### Point defects in crystals that contain molybdenum: distance to the site's neighbours and change in volume per atom

What follows are calculated distance to the site's neighbours and change in volume per atom for 12 point defects in crystals that contain molybdenum. I did the calculations in UPET 0.3.1 at the PET-OMAD-S+D3(BJ) level.

```
crystal      crystal structure                      defect  mean distance to neighbours (Å)  change in volume (%)
W2Mo2Te5Se3                 Cm                      20% Sb                             2.75                  -1.1
MoSiSn                  P3_212                    16.7% Al                             2.71                  -2.2
MoS2                  P6_3/mmc                      25% As                             2.58                   1.2
WMo3S8                   P-6m2                    4.17% Br                             2.57                   0.8
WMoSe2S2                 P-6m2  As-doped, cell of 24 atoms                             2.55                   0.5
Mo2SeS3                   P3m1  As-doped, cell of 24 atoms                             2.54                   0.6
MoSeS                    P-6m2  Cl-doped, cell of 24 atoms                             2.46                   0.3
WMoTe2Se2                P-6m2   P-doped, cell of 24 atoms                             2.45                  -1.1
Mo4Se5S3                  P3m1                     11.1% P                             2.43                  -0.2
WMoS4                    P-6m2  Nb-doped, cell of 24 atoms                             2.42                   0.5
W3MoS8                    Imm2  Re-doped, cell of 24 atoms                             2.37                  -0.6
CdMoTeO6               P-42_1m  Zn-doped, cell of 36 atoms                             2.00                  -1.7
```

There is no pattern I can make out linking change in volume per atom to distance to the site's neighbours for these crystals. The distance to the site's neighbours ranges from 2.00 Å for Zn-doped CdMoTeO6 up to 2.75 Å for W2Mo2Te5Se3 with 20% Sb.